Crystals of the CsCl type compared by density of states near the Fermi level and lattice parameter a

Given: the density of states near the Fermi level and lattice parameter a of 7 crystals of the CsCl type, as calculated with LAK in VASP.

```
crystal  DOS within 0.2 eV of the Fermi level (states/eV per atom)  a (Å)
ZnCu                                                         0.243   2.98
NiPt                                                         1.551   3.00
CuW                                                          0.919   3.04
AuW                                                          1.179   3.24
AgW                                                          1.110   3.24
MgAu                                                         0.265   3.31
YHg                                                          0.720   3.77
```

Across this table, density of states near the Fermi level and lattice parameter a vary without a clear connection. At 3.77 Å, the lattice parameter a of YHg is the largest. At 2.98 Å, that of ZnCu is the smallest.